### Ionisation energy, minimum direct gap and electron affinity of films that contain aluminium

The values in this table are calculated ionisation energy, minimum direct gap and electron affinity for 13 films that contain aluminium, obtained with PW91 as implemented in SIESTA 5.4.2. The crystal structures were relaxed beforehand with PBE.

```json
[
  {"crystal": "LaAlO3(100)", "crystal structure": "I4/mcm", "film": "8.1 Å", "ionisation energy (eV)": 6.1, "minimum direct gap (eV)": 3.809, "electron affinity (eV)": 2.3},
  {"crystal": "Sc3AlN4(11-20)", "crystal structure": "R-3m", "film": "6.3 Å", "ionisation energy (eV)": 3.5, "minimum direct gap (eV)": 1.503, "electron affinity (eV)": 2.4},
  {"crystal": "LiAlO2(001)", "crystal structure": "P4_12_12", "film": "9.4 Å", "ionisation energy (eV)": 6.4, "minimum direct gap (eV)": 3.799, "electron affinity (eV)": 2.6},
  {"crystal": "KAlF4(100)", "crystal structure": "I-4m2", "film": "11.0 Å", "ionisation energy (eV)": 8.8, "minimum direct gap (eV)": 6.132, "electron affinity (eV)": 2.7},
  {"crystal": "AlBN2(11-20)", "crystal structure": "P3m1", "film": "4.3 Å", "ionisation energy (eV)": 5.0, "minimum direct gap (eV)": 1.913, "electron affinity (eV)": 3.1},
  {"crystal": "Al2PN(11-20)", "crystal structure": "P3m1", "film": "8.7 Å", "ionisation energy (eV)": 4.9, "minimum direct gap (eV)": 1.119, "electron affinity (eV)": 3.8},
  {"crystal": "AlGa2SbP2(11-20)", "crystal structure": "P3m1", "film": "8.1 Å", "ionisation energy (eV)": 4.9, "minimum direct gap (eV)": 1.282, "electron affinity (eV)": 3.9},
  {"crystal": "Li3Al2GaO6(10-10)", "crystal structure": "P31m", "film": "9.3 Å", "ionisation energy (eV)": 5.9, "minimum direct gap (eV)": 1.963, "electron affinity (eV)": 4.0},
  {"crystal": "AlGa2As3(010)", "crystal structure": "Imm2", "film": "12.2 Å", "ionisation energy (eV)": 5.0, "minimum direct gap (eV)": 1.327, "electron affinity (eV)": 4.0},
  {"crystal": "AlGaInAs3(010)", "crystal structure": "–", "film": "10 Å, As at the surface", "ionisation energy (eV)": 4.9, "minimum direct gap (eV)": 1.053, "electron affinity (eV)": 4.0},
  {"crystal": "AlGaAsN(11-20)", "crystal structure": "P3m1", "film": "7.2 Å", "ionisation energy (eV)": 5.0, "minimum direct gap (eV)": 0.547, "electron affinity (eV)": 4.4},
  {"crystal": "Al3Ga2Sb3As2(010)", "crystal structure": "Cm", "film": "6.4 Å", "ionisation energy (eV)": 4.9, "minimum direct gap (eV)": 0.488, "electron affinity (eV)": 4.6},
  {"crystal": "AlInCdO4(11-20)", "crystal structure": "R3m", "film": "8.4 Å", "ionisation energy (eV)": 5.8, "minimum direct gap (eV)": 1.155, "electron affinity (eV)": 4.7}
]
```

The minimum direct gap is largest for KAlF4(100) (6.132 eV) and smallest for Al3Ga2Sb3As2(010) (0.488 eV). The electron affinity and the minimum direct gap tend to move in opposite directions: a larger electron affinity usually goes with a smaller minimum direct gap. Li3Al2GaO6(10-10) departs from this pattern relative to Al2PN(11-20). Its electron affinity is larger, 4.0 eV against 3.8 eV, while its minimum direct gap is larger, 1.963 eV against 1.119 eV.